Listed: formation energy, mean nearest-neighbour distance, Debye temperature and longitudinal speed of sound of 9 crystals that contain nickel. All values were calculated with PBEsol in the unnamed plane-wave code.

```
crystal	structure	formation energy (eV/atom)	mean nearest-neighbour distance (Å)	elastic Debye temperature (K)	longitudinal speed of sound (km/s)
Al2Ni3Pt3	Fmmm	-0.614	2.6017	391.77	5.21
Al2NiRh	C2/m	-0.561	2.5023	436.66	6.12
La2AlGaNi8	P-6m2	-0.411	2.4977	376.14	5.24
GaNi9Ge2	P-3m1	-0.335	2.4872	481.70	6.06
Ta8Ni3Pt	P422	-0.302	2.5423	327.01	4.79
NiB	Cmcm	-0.301	1.9349	674.77	7.76
Ni5Cu4Pd3Sn4	Pmmm	-0.199	2.6516	315.06	4.82
VNi4Mo	Pmmn	-0.195	2.5008	499.39	6.50
Zn3Ni	Cu3Au type	-0.169	2.6002	346.06	4.87
```

Where the longitudinal speed of sound is higher, the Debye temperature is mostly higher too. An exception is Al2NiRh: its longitudinal speed of sound is higher than that of GaNi9Ge2 (6.12 km/s against 6.06 km/s), yet its Debye temperature is lower (436.66 K against 481.70 K).